# Point defects in crystals that contain scandium, calculated change in volume per atom and distance to the site's neighbours

Values of change in volume per atom and distance to the site's neighbours for 16 point defects in crystals that contain scandium follow. They were calculated with PET-OMat-S in UPET.

```
crystal     crystal structure                      defect  change in volume (%)  mean distance to neighbours (Å)
ScTaO4                   P2/c  Re-doped, cell of 24 atoms                 -0.29                            1.992
ScInN2                   P2/m                    12.5% Si                 -1.67                            2.101
ScMnAsO                P4/nmm  Hf-doped, cell of 32 atoms                 -1.18                            2.104
Sc5Al3N8                P-6m2                     4.17% C                  0.55                            2.106
Sc3AlGa2N6                 Cm   C-doped, cell of 36 atoms                  0.21                            2.112
Sc2AlN3                P4/nmm  Sn-doped, cell of 48 atoms                  1.42                            2.223
Sc4Al3N7                 R-3m                    16.7% Zn                  1.58                            2.231
Y2Sc2AlN5                 R3m                       20% C                  2.50                            2.325
ScGaN2                   R-3m                    14.3% Ca                  1.58                            2.340
ScGaIn2O6                  R3  Sr-doped, cell of 40 atoms                  2.38                            2.451
Sc2SnS4                P4/mmm                       25% N                 -7.46                            2.616
ScTaFe2               Heusler  Mn-doped, cell of 32 atoms                  0.01                            2.649
ScAl2InS6                  R3                    12.5% Hg                  2.14                            2.853
ScAuSi                  P-6m2                      25% Ti                 -3.04                            2.928
Sc3In                P6_3/mmc                    16.7% Pb                  0.41                            3.222
NaMg4Sc                 F-43m  Ta-doped, cell of 24 atoms                 -2.87                            3.430
```

Across the table, change in volume per atom and distance to the site's neighbours vary without a clear relation. Y2Sc2AlN5 with 20% C has the largest change in volume per atom (2.50 %), Sc2SnS4 with 25% N the smallest change in volume per atom (-7.46 %). For the 6 crystals that contain aluminium, the change in volume per atom averages 1.40 %. The remaining crystals average -1.21 %.